Calculated mean nearest-neighbour distance, density and band gap of crystals of three elements

In Quantum ESPRESSO 7.5, with LDA, the mean nearest-neighbour distance, density and band gap were calculated for 10 crystals of three elements, and the table reports the results. Mean atomic masses in the table follow directly from the formulas and are not results of the calculations.

\begin{tabular}{lrrrrr}
\hline
crystal & structure & mean nearest-neighbour distance (Å) & mean atomic mass (u) & density (g/cm³) & band gap (eV) \\
\hline
Na2BrCl & R-3m & 2.7923 & 40.3 & 3.00 & 4.144 \\
Mg3NF3 & Pm-3m & 2.0785 & 20.6 & 3.33 & 3.852 \\
CaZn2P2 & P-3m1 & 2.4737 & 46.6 & 4.34 & 0.637 \\
BaFe2S3 & Cmcm & 2.2861 & 57.5 & 5.24 & 0.000 \\
MnCr2O4 & I4\_1md & 1.9512 & 31.8 & 5.33 & 0.803 \\
Ti2AlRu & P4/mmm & 2.6358 & 55.9 & 6.41 & 0.000 \\
LaPbTe2 & P4/mmm & 3.1856 & 150.3 & 7.66 & 0.000 \\
MoTeSe & P-3m1 & 2.5762 & 100.8 & 7.73 & 0.224 \\
RuWSi & half-Heusler & 2.4849 & 104.3 & 11.00 & 0.000 \\
Al8Co3Ir5 & Amm2 & 2.4911 & 84.6 & 11.40 & 0.000 \\
\hline
\end{tabular}

Where the band gap is larger, the mean atomic mass is usually lower. The tendency does not hold for MoTeSe and Ti2AlRu. Of the two, MoTeSe has the larger band gap (0.224 eV against 0.000 eV), while its mean atomic mass is higher: 100.8 u against 55.9 u.